# Calculated interlayer binding energy, mean nearest-neighbour distance and minimum direct gap of sheets that contain selenium

The table lists the interlayer binding energy, mean nearest-neighbour distance and minimum direct gap of 8 sheets that contain selenium, calculated with LDA in Quantum ESPRESSO.

| crystal | form | binding energy of the two layers (J/m²) | mean nearest-neighbour distance (Å) | minimum direct gap (eV) |
|---|---|---|---|---|
| SnSe2 | turned 180°, Se over Se | 0.075 | 2.690 | 0.9 |
| MoTeSe | turned 180°, Se over Te | 0.098 | 2.574 | 0.8 |
| ZrSeS | turned 180°, S over Se | 0.116 | 2.571 | 1.0 |
| WSe2 | turned 180°, Se over a hollow | 0.156 | 2.510 | 1.7 |
| Ga2TeSe | turned 180°, Te over a hollow | 0.163 | 2.474 | 0.9 |
| MoSe2 | turned 180°, Se over a hollow | 0.169 | 2.502 | 1.6 |
| PtSe2 | parallel, Se over Pt | 0.204 | 2.484 | 1.1 |
| WSeS | turned 180°, S over W | 0.215 | 2.428 | 1.3 |

Of the crystals in the table, WSeS has the highest interlayer binding energy (0.215 J/m²) and SnSe2 has the lowest interlayer binding energy (0.075 J/m²). As a tendency, a larger mean nearest-neighbour distance goes with a lower interlayer binding energy. A few crystals may depart from it. The trend does not hold for MoSe2 and Ga2TeSe. Although MoSe2 has the larger mean nearest-neighbour distance, 2.502 Å compared with 2.474 Å, its interlayer binding energy of 0.169 J/m² is higher than that of Ga2TeSe, 0.163 J/m².